Calculated defect formation energy and outward shift of the neighbours of point defects in crystals that contain tellurium

Below are 16 point defects in crystals that contain tellurium. Their defect formation energy and outward shift of the neighbours were calculated using r2SCAN as implemented in VASP.

| crystal | crystal structure | defect | defect formation energy (eV) | mean outward shift of neighbours (Å) |
|---|---|---|---|---|
| ZnCdTe2 | P-4m2 | Te-on-Cd antisite, cell of 32 atoms | 2.6 | 0.18 |
| CdAg2GeTe4 | I-4 | Cd-on-Ge antisite, cell of 32 atoms | 0.1 | 0.17 |
| GaIn2Te3 | Immm | Te-on-In antisite, cell of 30 atoms | 1.2 | 0.09 |
| Zn5TeSeS3 | Imm2 | Se-on-S antisite (site 2 of 3), cell of 30 atoms | 0.3 | 0.09 |
| GeSnTeSe | R3m | Te-on-Se antisite, cell of 28 atoms | 0.4 | 0.07 |
| CrSiTe3 | – | Si-on-Cr antisite, sheet, cell of 30 atoms | 1.8 | 0.05 |
| SrHfSb2Te2 | P4mm | Te-on-Sb antisite, cell of 24 atoms | 0.0 | 0.04 |
| HgCdTe2 | P3m1 | Hg-on-Cd antisite, cell of 36 atoms | 0.8 | 0.01 |
| GaSb3Te2Se4 | – | Sb vacancy (site 1 of 3), sheet, cell of 19 atoms | 1.9 | −0.02 |
| BiSbTe2Se | – | Se-on-Te antisite (site 1 of 4), sheet, cell of 20 atoms | −0.1 | −0.03 |
| Cd3TeSeS | P3m1 | Cd vacancy (next to 3 S and 1 Te), cell of 35 atoms | 3.5 | −0.04 |
| Be4TeSe3 | P-43m | Se vacancy, cell of 31 atoms | 5.3 | −0.09 |
| Zn4TeSe3 | P-43m | Se-on-Te antisite, cell of 32 atoms | −0.7 | −0.13 |
| Pb4Te2SeS | Pmm2 | S-on-Te antisite (site 1 of 2), cell of 32 atoms | −0.3 | −0.14 |
| GeSb2Te4 | – | Ge vacancy, sheet, cell of 27 atoms | 1.2 | −0.14 |
| Mg3Te2Se | I-4m2 | Mg vacancy (next to 4 Te), cell of 29 atoms | 4.3 | −0.25 |

Across these crystals, the outward shift of the neighbours shows no clear trend with the defect formation energy. The defect formation energy ranges from −0.7 eV for the Se-on-Te antisite in Zn4TeSe3 to 5.3 eV for the Se vacancy in Be4TeSe3.

Defect energies refer to neutral defects, with atoms exchanged with the pure elements.